**The change in volume per atom and substitution energy of point defects in crystals that contain antimony compared**

For this exercise we take 7 point defects in crystals that contain antimony and tabulate their change in volume per atom and substitution energy, values that were calculated with LDA using the unnamed code.

```
crystal    crystal structure                                                               defect  change in volume (%)  substitution energy (eV)
AuSb2                   Pa-3                                           Ag-doped, cell of 24 atoms                 -0.04                     0.526
Ga3BSbP3                Pmm2                                           Si-doped, cell of 32 atoms                  0.06                     0.392
Al2InBSb4                R3m                                           Be-doped, cell of 32 atoms                  0.32                    -1.842
Nb3Sb               P4_2/mmc  Zr-doped, −2.4% biaxial strain in the (001) plane, cell of 32 atoms                  0.46                     0.193
Ga3InSb4                 R3m                                           Hg-doped, cell of 32 atoms                  0.75                     0.629
GaInSbAs                 R3m                                           Ge-doped, cell of 28 atoms                  0.85                     0.932
GaIn3SbP3                R3m                                           Sn-doped, cell of 32 atoms                  2.01                     0.996
```

The change in volume per atom ranges from -0.04 % for Ag-doped AuSb2 up to 2.01 % for Sn-doped GaIn3SbP3. There is a general tendency for the change in volume per atom to be larger in crystals whose substitution energy is higher, even if not every pair follows it. Ag-doped AuSb2 and Be-doped Al2InBSb4 go against this tendency. Ag-doped AuSb2 has the higher substitution energy (0.526 eV against -1.842 eV), yet its change in volume per atom is smaller: -0.04 % against 0.32 %.